**Calculated density and volume per atom of crystals that contain yttrium**

This table summarizes density and volume per atom of 15 crystals that contain yttrium, as computed at the PBEsol level with GPAW. The formula alone determines the mean atomic mass listed in the table.

```
crystal     structure  density (g/cm³)  mean atomic mass (u)  volume per atom (Å³)
Ca2Y2Bi2C       P-6m2             5.58                  98.3                  29.3
LuY3Pt4Sb4      P-43m            10.31                 142.4                  22.9
YGaTl           P-62m             8.79                 121.0                  22.9
YNb         CsCl type             6.75                  90.9                  22.4
LuYMgOs         F-43m             9.63                 119.6                  20.6
YAlGe          I4_1md             5.10                  62.8                  20.5
YAlGa            Cmcm             5.07                  61.9                  20.3
YAuSO             R3m             6.91                  83.5                  20.1
Y3InP2N2       P4/mmm             5.39                  58.9                  18.2
YAuO2            R-3m             8.15                  79.5                  16.2
KYO2             R-3m             4.24                  40.0                  15.7
YAl8Ru4        I4/mmm             5.82                  54.5                  15.6
LuYN2           P-3m1             8.89                  73.0                  13.6
Ce2YScO6         P3m1             6.28                  51.0                  13.5
LuYCo6B4       P6/mmm             8.75                  55.1                  10.5
```

With 29.3 Å³, the volume per atom of Ca2Y2Bi2C is the largest in the set. At the other end, LuYCo6B4 has 10.5 Å³. A larger volume per atom mostly goes with a higher mean atomic mass, though not in every case. This does not hold for YAlGa and YAuO2: YAlGa has the larger volume per atom (20.3 Å³ against 16.2 Å³), but its mean atomic mass is lower (61.9 u against 79.5 u). The volume per atom barely separates LuYMgOs (20.6 Å³) from YAlGa (20.3 Å³), whereas the mean atomic mass does (119.6 u versus 61.9 u).